Density and mean nearest-neighbour distance of crystals that contain phosphorus

For 8 crystals that contain phosphorus, the table gives density and mean nearest-neighbour distance as calculated with GFN1-xTB in tblite 0.8.0. The mean atomic mass needs no calculation beyond the formula.

```
crystal            density (g/cm³)  mean nearest-neighbour distance (Å)  mean atomic mass (u)
Ga3InP4 (Pm-3m)               4.96                               2.6566                    56
In3AsP2 (C222_1)              4.93                               2.5901                    80
In3AsP2 (P6_3mc)              4.92                               2.5898                    80
Ga3InSbP3 (R3m)               4.58                               2.4699                    67
Al3InP4 (P-43m)               2.93                               2.4272                    40
AlGaAsP (P-4m2)               3.78                               2.4184                    51
AlGa3AsP3 (Cm)                3.74                               2.4071                    50
Al4SbAsP2 (P-42m)             3.43                               2.4056                    46
```

The density is highest for Ga3InP4 and lowest for Al3InP4, at 4.96 g/cm³ and 2.93 g/cm³. The mean nearest-neighbour distance mostly rises with the density: a higher density tends to mean a larger mean nearest-neighbour distance. Against this tendency, AlGa3AsP3 has a higher density than Al3InP4 (3.74 g/cm³ against 2.93 g/cm³) and yet a smaller mean nearest-neighbour distance (2.4071 Å against 2.4272 Å). The 4 crystals that contain aluminium have a mean density of 3.47 g/cm³, the others one of 4.85 g/cm³.